### A table of work function, density of states near the Fermi level and mean nearest-neighbour distance for films with (100) faces

Using the unnamed code with PBE, we calculated the work function, density of states near the Fermi level and mean nearest-neighbour distance of 6 films with (100) faces. The results are tabulated here.

```
crystal         crystal structure                    film  work function (eV)  DOS within 0.2 eV of the Fermi level (states/eV per atom)  mean nearest-neighbour distance (Å)
VNi3(100)                  I4/mmm                   7.1 Å               4.728                                                       1.26                               2.4214
Sr3Hg2(100)                P4/mbm                   4.6 Å               2.721                                                       0.76                               3.3042
Cu3Se2(100)               P-42_1m                   9.6 Å               5.472                                                       0.73                               2.3645
TaWSi2Ge2(100)                  –  8 Å, Ge at the surface               4.321                                                       0.68                               2.6088
Co2NiSi6(100)                Immm                   5.7 Å               4.874                                                       0.50                               2.3068
WMoSi4(100)                     –  9 Å, Mo at the surface               4.284                                                       0.48                               2.5412
```

Where the work function is larger, the mean nearest-neighbour distance is usually smaller. For Cu3Se2(100) and Co2NiSi6(100), the trend is reversed: 5.472 eV against 4.874 eV in work function, but 2.3645 Å against 2.3068 Å in mean nearest-neighbour distance, so the mean nearest-neighbour distance of Cu3Se2(100) is larger. With 5.472 eV, the work function of Cu3Se2(100) is the largest in the set. At the other end, Sr3Hg2(100) has 2.721 eV.